# Computed degree of spin polarisation near the Fermi level and maximum atomic spin moment for crystals that contain molybdenum

Calculated with revPBE in VASP 6.6.1, the degree of spin polarisation near the Fermi level and maximum atomic spin moment of 7 crystals that contain molybdenum are summarized in the following table. Structural relaxation had been carried out beforehand with PBE. From the formula alone, the mean atomic mass is fixed, so it is not a computed result.

| crystal | structure | mean atomic mass (u) | degree of spin polarisation (%) | max. spin moment of an atom (μB) |
|---|---|---|---|---|
| Ba2MoPbO6 | P4/mmm | 67.38 | 60.0 | 0.44 |
| FeMoPbP | Pm | 97.49 | 30.7 | 1.14 |
| FeMoSbP | Pm | 76.13 | 17.4 | 1.13 |
| MnGa2Mo | P2_1/m | 72.58 | 9.8 | 2.67 |
| FeMoBiP | Pm | 97.94 | 8.6 | 1.35 |
| MnMoSi2 | P2_1 | 51.76 | 1.9 | 1.85 |
| MnMoGe2 | P2_1 | 74.04 | 1.0 | 2.65 |

The degree of spin polarisation near the Fermi level ranges from 1.0 % for MnMoGe2 to 60.0 % for Ba2MoPbO6. Across the table, degree of spin polarisation near the Fermi level and maximum atomic spin moment broadly move in opposite directions. One departure from this trend involves MnGa2Mo and MnMoSi2: although the degree of spin polarisation near the Fermi level of MnGa2Mo is higher (9.8 % versus 1.9 %), its maximum atomic spin moment, 2.67 μB, is larger than that of MnMoSi2, 1.85 μB. The 3 crystals that contain manganese have a mean degree of spin polarisation near the Fermi level of 4.2 %, compared with 29.2 % for the rest. Some of these crystals exist only on paper, and calculations of this kind cannot tell whether all of them can be made.